For 8 crystals of space group I-4m2, the density and mean nearest-neighbour distance given here come from PBEsol calculations run in VASP.

| crystal | density (g/cm³) | mean nearest-neighbour distance (Å) |
|---|---|---|
| GeSb2Te4 | 6.384 | 2.968 |
| AlCu2Pt | 11.260 | 2.623 |
| SrMnNiAs2 | 6.297 | 2.551 |
| Zn5TeSe4 | 5.450 | 2.467 |
| Si9Pb | 3.534 | 2.390 |
| Ti4SeC | 4.813 | 2.160 |
| Be4CdS5 | 3.212 | 2.148 |
| MgCd4O5 | 6.002 | 2.135 |

The mean nearest-neighbour distances span 2.135 Å (MgCd4O5) to 2.968 Å (GeSb2Te4). Crystals with a larger mean nearest-neighbour distance mostly have a higher density as well, though not without exception. The tendency does not hold for Si9Pb and MgCd4O5. With a larger mean nearest-neighbour distance (2.390 Å against 2.135 Å), Si9Pb still has a lower density (3.534 g/cm³ against 6.002 g/cm³).